### The gap between filled and empty levels, maximum shift of a host atom, defect formation energy and outward shift of the neighbours of oxygen vacancies compared

Here we look at 10 oxygen vacancies. Their gap between filled and empty levels, maximum shift of a host atom, defect formation energy and outward shift of the neighbours, given in the table, come from calculations with r2SCAN+D3(BJ)-ATM carried out in the unnamed plane-wave code.

| crystal | crystal structure | defect | gap between filled and empty levels (eV) | max. shift of a host atom (Å) | defect formation energy (eV) | mean outward shift of neighbours (Å) |
|---|---|---|---|---|---|---|
| LiRuBi2O6 | P2_1/c | O vacancy (4-fold site), cell of 39 atoms | 0.0 | 0.3 | 3.2 | 0.072 |
| ThSO | P4/nmm | O vacancy, cell of 23 atoms | 0.5 | 0.0 | 6.4 | 0.046 |
| La2LuScO6 | Pm | O vacancy (site 1 of 6), cell of 29 atoms | 1.2 | 0.1 | 6.7 | 0.041 |
| ZrO2 | P2_1/c | O vacancy (4-fold site), cell of 23 atoms | 1.3 | 0.1 | 6.6 | 0.002 |
| Ba2CuO2F | R-3m | O vacancy, cell of 41 atoms | 1.4 | 0.2 | 5.2 | -0.114 |
| ThHf2O6 | P-31m | O vacancy, cell of 26 atoms | 1.4 | 0.1 | 7.2 | 0.014 |
| Na3ClO | Pm-3m | O vacancy, cell of 39 atoms | 1.5 | 0.0 | 5.6 | 0.049 |
| AlInO3 | R3c | O vacancy, cell of 39 atoms | 2.1 | 0.4 | 5.4 | -0.029 |
| ScAl3O6 | R3 | O vacancy (site 2 of 2), cell of 39 atoms | 2.3 | 0.1 | 7.3 | -0.046 |
| Mg5Zn2O7 | C2/m | O vacancy (next to 3 Mg and 3 Zn), cell of 55 atoms | 2.9 | 0.4 | 5.8 | -0.060 |

The gap between filled and empty levels ranges from 0.0 eV for the O vacancy in LiRuBi2O6 up to 2.9 eV for the O vacancy in Mg5Zn2O7. As a rule, though not without exceptions, a larger outward shift of the neighbours goes together with a smaller gap between filled and empty levels in this table. One exception is the O vacancy in Na3ClO compared with the O vacancy in ZrO2. Its outward shift of the neighbours of 0.049 Å exceeds the 0.002 Å of the O vacancy in ZrO2, while its gap between filled and empty levels of 1.5 eV is larger than the 1.3 eV of the O vacancy in ZrO2. Each defect is neutral, and its energy is calculated for atoms exchanged with the pure elements.